For 8 crystals that contain nitrogen, band gaps were calculated with HSE03, using VASP. The results are collected below. The crystal structures had been relaxed with PBE before these calculations. Mean atomic mass follows from the formula alone and is not a result of the calculations.

| crystal | structure | band gap (eV) | mean atomic mass (u) |
|---|---|---|---|
| Al3AsPN | P3m1 | 0.0 | 33.47 |
| Al4InBN6 | P3m1 | 2.2 | 26.47 |
| AlNO4 | P6_3mc | 6.1 | 17.50 |
| ScAl3N4 | Pm-3m | 3.2 | 22.74 |
| SrSnN2 | P4/nmm | 1.3 | 58.59 |
| Si3Ge3N8 | P-6 | 4.3 | 29.59 |
| ZrRuN2 | R-3m | 1.4 | 55.08 |
| Sc2InN3 | I4/mmm | 1.4 | 41.13 |

Mean atomic mass and band gap mostly change in opposite directions, with higher mean atomic masses going along with smaller band gaps. ZrRuN2 and Al3AsPN go against this. ZrRuN2 has the higher mean atomic mass (55.08 u against 33.47 u), yet its band gap, 1.4 eV, is larger than that of Al3AsPN, 0.0 eV. AlNO4 has the largest band gap in the table (6.1 eV), and Al3AsPN has the smallest band gap (0.0 eV).